The work function and density of states near the Fermi level shown here for 6 films that contain hafnium are calculated values. GPAW was used, with RPBE as the method. The calculations were done on structures that had previously been relaxed with PBEsol.

```json
[
  {"crystal": "ZrHfZn(110)", "crystal structure": "–", "film": "9 Å, Zn at the surface", "work function (eV)": 4.0, "DOS within 0.2 eV of the Fermi level (states/eV per atom)": 1.05},
  {"crystal": "HfCo2Si2(100)", "crystal structure": "I4/mmm", "film": "5.5 Å", "work function (eV)": 4.4, "DOS within 0.2 eV of the Fermi level (states/eV per atom)": 1.04},
  {"crystal": "Zr2Hf2ZnCd(110)", "crystal structure": "–", "film": "9 Å, Cd at the surface", "work function (eV)": 4.0, "DOS within 0.2 eV of the Fermi level (states/eV per atom)": 0.92},
  {"crystal": "HfTiCu2Ge2(100)", "crystal structure": "I4mm", "film": "3.7 Å", "work function (eV)": 3.9, "DOS within 0.2 eV of the Fermi level (states/eV per atom)": 0.88},
  {"crystal": "HfTiN2(110)", "crystal structure": "P4/mmm", "film": "8.8 Å", "work function (eV)": 2.1, "DOS within 0.2 eV of the Fermi level (states/eV per atom)": 0.51},
  {"crystal": "HfN(10-10)", "crystal structure": "NiAs type", "film": "10.8 Å", "work function (eV)": 3.6, "DOS within 0.2 eV of the Fermi level (states/eV per atom)": 0.36}
]
```

The highest density of states near the Fermi level in the table is found for ZrHfZn(110) (1.05 states/eV per atom), the lowest for HfN(10-10) (0.36 states/eV per atom). When the crystals are compared by density of states near the Fermi level, those with the higher values are mostly found to have a larger work function too. An exception is found for ZrHfZn(110) and HfCo2Si2(100): the density of states near the Fermi level of ZrHfZn(110) is higher (1.05 states/eV per atom against 1.04 states/eV per atom), yet its work function is smaller (4.0 eV against 4.4 eV).